Below are 14 crystals of space group P-6m2 that contain germanium with their density of states near the Fermi level and volume per atom, calculated with AM05 using VASP 6.6.1. Mean atomic masses were taken from the formulas rather than calculated.

| crystal | mean atomic mass (u) | DOS within 0.2 eV of the Fermi level (states/eV per atom) | volume per atom (Å³) |
|---|---|---|---|
| Ge2PbC | 91.12 | 0.111 | 20.747 |
| Pt4GePb | 176.69 | 0.567 | 16.444 |
| Pt4GeSn | 161.94 | 0.537 | 15.916 |
| Hf4AlGeC2 | 104.70 | 0.359 | 15.821 |
| TaPt4Ge | 172.32 | 0.687 | 15.561 |
| Pt4SiGe | 146.84 | 0.471 | 14.808 |
| VPt4Ge | 150.65 | 0.960 | 14.717 |
| TiPd4Ge | 91.03 | 0.724 | 14.672 |
| Ta4AlGeC2 | 105.93 | 0.358 | 13.984 |
| Ti4AlGeC2 | 39.39 | 0.386 | 13.281 |
| Mn2CoIrGe2 | 84.38 | 0.721 | 12.872 |
| Mn2CoRhGe2 | 69.50 | 0.705 | 12.684 |
| Mn2ZnCoGe2 | 63.24 | 0.600 | 12.582 |
| Mn2CoRuGe2 | 69.19 | 0.719 | 12.537 |

Ge2PbC has the largest volume per atom in the table, at 20.747 Å³. Mn2CoRuGe2 has the smallest volume per atom, at 12.537 Å³. On the whole, the mean atomic mass and the volume per atom rise together, though not in every case. The tendency does not hold for TaPt4Ge and Ge2PbC. With 172.32 u, TaPt4Ge has a higher mean atomic mass than Ge2PbC (91.12 u), while its volume per atom, 15.561 Å³, is smaller than that of Ge2PbC (20.747 Å³). In the table, 4 crystals contain cobalt. Their mean volume per atom is 12.669 Å³, compared with 15.595 Å³ for the rest.